## Calculated band gap, effective electron mass and volume per atom of crystals that contain hafnium

The table lists the band gap, effective electron mass and volume per atom of 8 crystals that contain hafnium, which we calculate with PBE in VASP 6.6.1.

```
crystal           band gap (eV)  electron mass (mₑ)  volume per atom (Å³)
ZrHfSi2O8 (P2)             3.67                1.66                11.422
HfSiO4 (P-3m1)             3.92                0.78                22.662
Hf2SiGeO8 (R3m)            4.46                0.71                24.474
HfSi2GeO8 (P3m1)           3.91                0.64                21.184
Lu2Hf2O7 (Fd-3m)           2.69                0.52                12.699
HfSi5N8 (I-4)              3.36                0.46                10.666
HfAg4S4 (I-42m)            1.07                0.32                23.650
Hf2Sn2S5O3 (Cm)            0.31                0.28                19.806
```

The band gap is largest for Hf2SiGeO8, at 4.46 eV, and smallest for Hf2Sn2S5O3, at 0.31 eV. As a tendency, the table pairs a larger effective electron mass with a larger band gap. ZrHfSi2O8 and Hf2SiGeO8 go against this tendency. The effective electron mass of ZrHfSi2O8 is larger (1.66 mₑ against 0.71 mₑ), yet its band gap is smaller (3.67 eV against 4.46 eV). We split the table into the 5 crystals that contain silicon and the others. The mean band gap is 3.86 eV for the first group and 1.36 eV for the second.